I ran r2SCAN+rVV10 calculations in VASP for 7 point defects in crystals that contain silicon. The table gives the resulting change in volume per atom and maximum gap near the Fermi level for each of them.

```
crystal	crystal structure	defect	change in volume (%)	max. gap near the Fermi level (eV)
Si3Ge4Sn	P-43m	Sb-doped, cell of 32 atoms	-0.130	0.427
TiSi6C7	R3m	5.56% Al	0.809	0.706
Si5Ge3	Cmm2	10% Ga	0.867	0.326
CuSiO3	Pmma	Ag-doped, cell of 40 atoms	1.781	1.428
NaLiSi2Ge2N6	Cm	16.7% C	2.519	2.380
La2SiO5	P2_1/c	Sb-doped, cell of 32 atoms	3.205	2.076
ZnSiN2	Pna2_1	25% Ga	3.323	3.282
```

Of all entries, ZnSiN2 with 25% Ga has the largest change in volume per atom, at 3.323 %, and Sb-doped Si3Ge4Sn the smallest, at −0.130 %. A larger change in volume per atom tends to come with a larger maximum gap near the Fermi level here, although the pattern is not strict. There are exceptions, such as Si5Ge3 with 10% Ga and Sb-doped Si3Ge4Sn: Si5Ge3 with 10% Ga has the larger change in volume per atom (0.867 % against −0.130 %), yet its maximum gap near the Fermi level is smaller (0.326 eV against 0.427 eV). If I take only the 3 crystals that contain germanium, the mean change in volume per atom is 1.085 %. Without them it is 2.280 %.